For 8 crystals that contain nitrogen, the minimum direct gap and effective hole mass were calculated with rev-vdW-DF2 in CP2K 2026.2. The results follow. Prior to the calculations, each structure was relaxed using r2SCAN.

| crystal | minimum direct gap (eV) | hole mass (mₑ) |
|---|---|---|
| Hf3N2O3 (Cmcm) | 3.58 | 1.007 |
| Hf3Si3N8 (R3) | 2.80 | 1.820 |
| Zr3Si3N8 (R3) | 2.42 | 1.751 |
| Na3BN2 (P2_1/c) | 1.84 | 3.140 |
| Sc5InN6 (Cm) | 1.82 | 0.428 |
| Sc3Al2InN6 (C2) | 1.72 | 0.527 |
| Sc3AlInN5 (R3m) | 1.62 | 0.601 |
| Ta3NbN4 (C2) | 0.79 | 0.178 |

The largest effective hole mass in the table belongs to Na3BN2 (3.140 mₑ), the smallest to Ta3NbN4 (0.178 mₑ). Where the minimum direct gap is larger, the effective hole mass is mostly larger too. Hf3N2O3 and Na3BN2 depart from this. Hf3N2O3 has the larger minimum direct gap (3.58 eV against 1.84 eV), yet its effective hole mass is smaller (1.007 mₑ against 3.140 mₑ). Sc5InN6 and Sc3AlInN5 form a further exception. Although Sc5InN6 has a larger minimum direct gap (1.82 eV, compared with 1.62 eV for Sc3AlInN5), its effective hole mass is smaller: 0.428 mₑ, compared with 0.601 mₑ. Na3BN2 and Sc5InN6 have nearly the same minimum direct gap, 1.84 eV and 1.82 eV, but clearly different effective hole masses, 3.140 mₑ and 0.428 mₑ. Crystals that contain indium, 3 in number, show a mean effective hole mass of 0.519 mₑ, while the others show 1.579 mₑ.